**Crystals that contain phosphorus: band gap, density and minimum optical phonon frequency**

The table below lists band gap, density and minimum optical phonon frequency for 8 crystals that contain phosphorus, calculated with revPBE in SIESTA 5.4.2. The mean atomic mass needs no calculation, since it follows from the formula of each crystal.

```
crystal  structure  band gap (eV)  density (g/cm³)  mean atomic mass (u)  min. optical phonon at Γ (cm⁻¹)
AlBP2        P-4m2           0.88             2.54                 24.93                           192.03
InAgPCl       P3m1           0.91             4.20                 72.28                            28.99
InP       wurtzite           0.46             4.42                 72.90                            52.98
InBP2        P-4m2           0.28             4.19                 46.89                           117.58
Al2PN        P-4m2           0.00             2.68                 24.74                           207.62
K3P       P6_3/mmc           0.29             1.63                 37.07                            59.22
TaNbP2        Imm2           0.00             8.65                 83.95                           152.71
MoP        WC type           0.00             7.16                 63.46                           387.12
```

There is a tendency for the band gap to go down as the minimum optical phonon frequency goes up, with some exceptions. The tendency does not hold for AlBP2 and InBP2. Although AlBP2 has the higher minimum optical phonon frequency, 192.03 cm⁻¹ compared with 117.58 cm⁻¹, its band gap of 0.88 eV is larger than the 0.28 eV of InBP2. For the 3 entries that contain indium, the mean minimum optical phonon frequency is 66.52 cm⁻¹. The remaining entries give 199.74 cm⁻¹.

Measured volumes are usually slightly smaller than those from revPBE, so the calculated densities tend to be slightly too low.